**Calculated mean nearest-neighbour distance and formation energy of crystals of three elements**

We calculated the mean nearest-neighbour distance and formation energy of 10 crystals of three elements with LDA, using CP2K 2026.2, and the results are listed below. Unlike the other columns, the mean atomic mass is taken from the formula and not from the calculations.

| crystal | mean atomic mass (u) | mean nearest-neighbour distance (Å) | formation energy (eV/atom) |
|---|---|---|---|
| Y3GaN4 (P-43m) | 49 | 2.10 | -1.4333 |
| ZrCdS3 (R-3c) | 60 | 2.48 | -1.1883 |
| Ga4AsN3 (Cm) | 49 | 2.01 | -0.3881 |
| As2Se2O (P4/nmm) | 65 | 2.34 | -0.3434 |
| Ga3In2P5 (R3m) | 59 | 2.38 | -0.3101 |
| Bi2TeSe2 (Cm) | 141 | 2.91 | -0.2630 |
| Ge4TeS3 (R-3m) | 64 | 2.70 | -0.2436 |
| InSbTe3 (P2/m) | 124 | 2.96 | -0.2014 |
| LaNiCu4 (Cmmm) | 75 | 2.52 | -0.1593 |
| Ag2SnTe3 (Cmc2_1) | 120 | 2.73 | -0.0392 |

On the whole, a larger mean nearest-neighbour distance goes with a higher mean atomic mass in this table. Expect some exceptions. Not every pair follows this. For ZrCdS3 the mean nearest-neighbour distance is 2.48 Å and the mean atomic mass is 60 u. For As2Se2O they are 2.34 Å and 65 u. So the larger mean nearest-neighbour distance here comes with the lower mean atomic mass.